This table contains 8 crystals of space group R3m that contain tellurium. Their effective hole mass, effective electron mass and volume per atom were not taken from experiment but calculated with r2SCAN in VASP.

```
crystal      hole mass (mₑ)  electron mass (mₑ)  volume per atom (Å³)
Cd5Te4Se               0.22                0.09                  33.9
ZnCd4Te4Se             0.22                0.10                  32.6
Zn2Cd3Te5              0.24                0.10                  32.5
Zn5Te4S                0.26                0.17                  26.7
Ge4PbTe2Se3            0.28                0.23                  26.5
Ge3PbTe4               0.29                0.21                  30.9
Mg2Cd3Te5              0.32                0.13                  34.6
LiInTe2                0.42                0.11                  33.1
```

The volume per atom ranges from 26.5 Å³ for Ge4PbTe2Se3 to 34.6 Å³ for Mg2Cd3Te5. In general, a larger effective electron mass goes with a smaller volume per atom in this table, although the relation does not hold for every pair. One deviation is found for Mg2Cd3Te5 and ZnCd4Te4Se. The effective electron mass is 0.13 mₑ for Mg2Cd3Te5 and 0.10 mₑ for ZnCd4Te4Se, while the volume per atom is 34.6 Å³ and 32.6 Å³, so the volume per atom of Mg2Cd3Te5 is larger despite its larger effective electron mass. Of the crystals listed, 4 contain cadmium. Their mean volume per atom is 33.4 Å³, against 29.3 Å³ for the remaining entries.